**Calculated lattice parameter a and maximum zone-centre phonon frequency without LO shift of crystals of space group P3m1**

Below are the lattice parameter a and maximum zone-centre phonon frequency without LO shift of 6 crystals of space group P3m1. They were calculated with PET-OMAD-S. The program was UPET.

| crystal | a (Å) | max. phonon at Γ, no LO shift (cm⁻¹) |
|---|---|---|
| GaIn4B3N8 | 3.14 | 1209.66 |
| In2B4Sb5N | 3.35 | 995.97 |
| Au3Bi2Sb | 3.66 | 181.34 |
| ZrPbSbN | 3.47 | 595.03 |
| Ga3In2BN6 | 3.21 | 1099.06 |
| InCuSe2 | 4.06 | 225.55 |

In most cases, the crystal with the larger lattice parameter a has the lower maximum zone-centre phonon frequency without LO shift. Compare InCuSe2 with Au3Bi2Sb. The lattice parameter a is larger for InCuSe2 (4.06 Å against 3.66 Å). The maximum zone-centre phonon frequency without LO shift is higher for InCuSe2 (225.55 cm⁻¹ against 181.34 cm⁻¹). This runs against the tendency.